PBE calculations in VASP gave the lattice parameter c and minimum optical phonon frequency listed here for 9 crystals of space group I-42d that contain arsenic.

| crystal | c (Å) | min. optical phonon at Γ (cm⁻¹) |
|---|---|---|
| In2AsP | 12.1344 | 55.2 |
| MgSnAs2 | 12.0842 | 61.0 |
| MgHfAs2 | 11.9960 | 59.4 |
| ZnSnAs2 | 11.9327 | 62.7 |
| ZnGeAs2 | 11.3704 | 66.1 |
| CdSiAs2 | 11.0983 | 45.5 |
| ZnSiAs2 | 11.0582 | 73.2 |
| MgSiAs2 | 10.8198 | 76.3 |
| BeSiAs2 | 10.7352 | 120.2 |

The highest minimum optical phonon frequency was found for BeSiAs2, at 120.2 cm⁻¹. The lowest minimum optical phonon frequency was that of CdSiAs2, at 45.5 cm⁻¹. A tendency showed between lattice parameter c and minimum optical phonon frequency: as one rose, the other mostly fell. The comparison of MgSnAs2 with CdSiAs2 ran the other way. With 12.0842 Å against 11.0983 Å, MgSnAs2 had the larger lattice parameter c, yet its minimum optical phonon frequency of 61.0 cm⁻¹ was higher than the 45.5 cm⁻¹ of CdSiAs2. Down the group (ZnSiAs2 73.2 cm⁻¹, ZnGeAs2 66.1 cm⁻¹, ZnSnAs2 62.7 cm⁻¹), the minimum optical phonon frequency went down step by step.